Calculated maximum atomic spin moments for crystals that contain tin

The maximum atomic spin moments shown here for 10 crystals that contain tin come from WC calculations run in GPAW. Before these calculations, all structures were relaxed with PBEsol. Mean atomic masses in the table follow from the formulas and are not results of the calculations.

```
crystal,structure,mean atomic mass (u),max. spin moment of an atom (μB)
Co4GeSn,Pmc2_1,71.18,0.798
Ti3VCo8Sn4,Pm-3m,71.30,1.005
Fe6Si3Ge2Sn,P3m1,56.94,1.139
V2MoSnO8,Immm,37.04,1.277
RuSnPb2O6,C2/m,73.02,1.292
Co3Au3Sn2,Amm2,125.64,1.539
CoCu2SnS4,I-42m,54.12,1.742
CoCu2SnS4,Fmm2,54.12,1.805
Fe6AgSn4,R-3m,83.43,2.099
MnCu2SnS4,I-42m,53.62,3.871
```

Across the table, knowing the mean atomic mass of a crystal says little about its maximum atomic spin moment. A mean maximum atomic spin moment of 2.473 μB is found for the 3 crystals that contain copper, against 1.307 μB for the others.

Maximum atomic spin moment ranges from 0.798 μB for Co4GeSn to 3.871 μB for MnCu2SnS4. With almost equal mean atomic mass (54.12 u for CoCu2SnS4 (Fmm2), 53.62 u for MnCu2SnS4), the two still differ clearly in maximum atomic spin moment: 1.805 μB and 3.871 μB.